The calculations used PET-OMAD-S in UPET and cover 7 crystals that contain magnesium. For each, the table gives the transverse speed of sound, mean nearest-neighbour distance and minimum optical phonon frequency.

```
crystal,structure,transverse speed of sound (km/s),mean nearest-neighbour distance (Å),min. optical phonon at Γ (cm⁻¹)
YMg2SbC,P4/mmm,3.62,2.44,65
Mg3P2,P-3m1,3.46,2.58,155
MgAlSi,P4/nmm,2.79,2.64,147
Mg6TeSe3S2,C2,2.16,2.51,59
MgPb2Se3,P-3m1,1.93,2.90,42
MgSn2Pb3Te6,C2/m,1.77,3.09,28
MgPb4TeSe4,R3m,1.71,2.97,31
```

Across the table, the transverse speed of sound spans from 1.71 km/s for MgPb4TeSe4 up to 3.62 km/s for YMg2SbC. In most cases, the crystals with the larger mean nearest-neighbour distance have the lower transverse speed of sound. The tendency does not hold for Mg3P2 and Mg6TeSe3S2. Although Mg3P2 has a larger mean nearest-neighbour distance, 2.58 Å compared with 2.51 Å, its transverse speed of sound of 3.46 km/s is higher than the 2.16 km/s of Mg6TeSe3S2. The 3 crystals that contain lead have a mean transverse speed of sound of 1.80 km/s, compared with 3.01 km/s for the others.